Below are the interlayer binding energy and band gap of 8 sheets that contain antimony. Every value was computed with PBE+D3(BJ) using VASP.

| crystal | form | binding energy of the two layers (J/m²) | band gap (eV) |
|---|---|---|---|
| GaSbSe2S | parallel, Se over S | 0.2254 | 0.50 |
| Sb2TeSeS | parallel, Te over Se | 0.4065 | 0.32 |
| BiSbTe2S | turned 180°, Te over Sb | 0.4069 | 0.56 |
| BiSbTeSe2 | parallel, Se over Se | 0.2226 | 0.73 |
| BiSbTe3 | parallel, Te over Te | 0.2364 | 0.63 |
| BiSbSe3 | turned 180°, Se over Se | 0.2189 | 0.52 |
| NbSbC2 | turned 180°, Sb over Nb | 0.9695 | 0.00 |
| ScSbTe2Se | turned 180°, Te over Sc | 0.4079 | 0.00 |

On the whole, crystals with a larger band gap have a lower interlayer binding energy, though the trend is not strict. One exception is BiSbTe2S against GaSbSe2S: BiSbTe2S has the larger band gap (0.56 eV against 0.50 eV), yet its interlayer binding energy is higher, at 0.4069 J/m² compared with 0.2254 J/m². Likewise, BiSbTe3 and BiSbSe3 do not follow the trend. The band gap of BiSbTe3 is larger, at 0.63 eV against 0.52 eV for BiSbSe3, yet the interlayer binding energy of BiSbTe3, 0.2364 J/m², is higher than that of BiSbSe3, 0.2189 J/m². Taking only the 4 crystals that contain bismuth, the mean band gap is 0.61 eV. For the others it is 0.21 eV.